# Crystals of space group I-4 that contain sulfur: transverse speed of sound and lattice parameter a

Here we look at 9 crystals of space group I-4 that contain sulfur. For each one, the transverse speed of sound and lattice parameter a were calculated with r2SCAN, using VASP.

| crystal | transverse speed of sound (km/s) | a (Å) |
|---|---|---|
| Ga4Si2SeS | 3.083 | 5.604 |
| BeSO4 | 3.819 | 4.480 |
| Al4SeC2S | 4.744 | 5.094 |
| In2CdS4 | 1.947 | 5.728 |
| Cd4TeSeS2 | 1.732 | 6.119 |
| GeSnS4 | 1.861 | 5.810 |
| InTlAg2S4 | 1.591 | 5.909 |
| In4SeC2S | 2.583 | 5.641 |
| Ga4SeC2S | 3.593 | 5.155 |

In most cases, a crystal whose lattice parameter a is larger has a lower transverse speed of sound. Compare Al4SeC2S with BeSO4. Although Al4SeC2S has the larger lattice parameter a of the two (5.094 Å and 4.480 Å), its transverse speed of sound of 4.744 km/s is higher than the 3.819 km/s of BeSO4. The 3 crystals that contain carbon have a mean transverse speed of sound of 3.640 km/s, while the rest have a mean of 2.339 km/s. Bear in mind that these calculations cannot show whether every one of these crystals can be made. Some of them exist only on paper.